## Computed effective hole mass, volume per atom and density in a set of crystals of two elements

For 12 crystals of two elements, the effective hole mass, volume per atom and density were calculated with r2SCAN, using GPAW. The results are given in the following table.

| crystal | structure | hole mass (mₑ) | volume per atom (Å³) | density (g/cm³) |
|---|---|---|---|---|
| Li3P | P6_3/mmc | 0.66 | 14.79 | 1.5 |
| LiO | P6_3/mmc | 3.05 | 8.20 | 2.3 |
| BeS | zinc blende | 0.47 | 14.52 | 2.3 |
| Si11Sn | C2 | 0.21 | 21.21 | 2.8 |
| Na3Sb | Fm-3m | 0.28 | 25.98 | 3.0 |
| LiBr | rock salt | 0.93 | 20.76 | 3.5 |
| TiO2 | I4_1/amd | 1.47 | 11.47 | 3.9 |
| Cu2S | Pn-3m | 0.56 | 19.72 | 4.5 |
| CrSi2 | P6_422 | 1.14 | 11.64 | 5.1 |
| HgF2 | fluorite | 2.60 | 14.34 | 9.2 |
| Bi2O3 | P2_1/c | 1.18 | 16.75 | 9.2 |
| Au2S | Pn-3m | 0.51 | 24.89 | 9.5 |

The effective hole mass ranges from 0.21 mₑ for Si11Sn to 3.05 mₑ for LiO. As a tendency, the crystals whose effective hole mass is larger show a smaller volume per atom. An exception is found in LiBr and BeS: the effective hole mass of LiBr is larger (0.93 mₑ against 0.47 mₑ), but its volume per atom of 20.76 Å³ is larger than the 14.52 Å³ of BeS. The mean effective hole mass is 1.90 mₑ among the 3 crystals that contain oxygen and 0.82 mₑ among the remainder.